Density of states near the Fermi level, net spin moment per atom and degree of spin polarisation near the Fermi level of crystals that contain ruthenium

This data set contains 7 crystals that contain ruthenium. For each, VASP 6.6.1 with PBE+rVV10L provides the calculated density of states near the Fermi level, net spin moment per atom and degree of spin polarisation near the Fermi level.

| crystal | DOS within 0.2 eV of the Fermi level (states/eV per atom) | net moment per atom (μB) | degree of spin polarisation (%) |
|---|---|---|---|
| CoNiCuRu (F-43m) | 1.067 | 1.006 | 43.86 |
| TiCoNiRu (F-43m) | 0.844 | 0.667 | 63.28 |
| HfCoNiRu (F-43m) | 0.747 | 0.650 | 63.98 |
| TaCoNiRu (F-43m) | 1.056 | 0.474 | 75.42 |
| Ba2TiRuO6 (Fm-3m) | 0.244 | 0.201 | 83.49 |
| Ca2TiRuO6 (I4/m) | 0.248 | 0.200 | 93.47 |
| CoRu3 (Imm2) | 1.065 | 0.166 | 3.63 |

The table's highest density of states near the Fermi level belongs to CoNiCuRu (1.067 states/eV per atom), its lowest to Ba2TiRuO6 (0.244 states/eV per atom). In most cases, a crystal whose density of states near the Fermi level is higher has a lower degree of spin polarisation near the Fermi level. The tendency does not hold for CoNiCuRu and CoRu3. Although CoNiCuRu has a higher density of states near the Fermi level (1.067 states/eV per atom, against 1.065 states/eV per atom for CoRu3), its degree of spin polarisation near the Fermi level of 43.86 % is higher than the 3.63 % of CoRu3. Nearly equal densities of states near the Fermi level (1.056 states/eV per atom for TaCoNiRu, 1.065 states/eV per atom for CoRu3) go with clearly different degrees of spin polarisation near the Fermi level (75.42 % and 3.63 %). The mean density of states near the Fermi level is 0.445 states/eV per atom among the 3 crystals that contain titanium and 0.984 states/eV per atom among the others.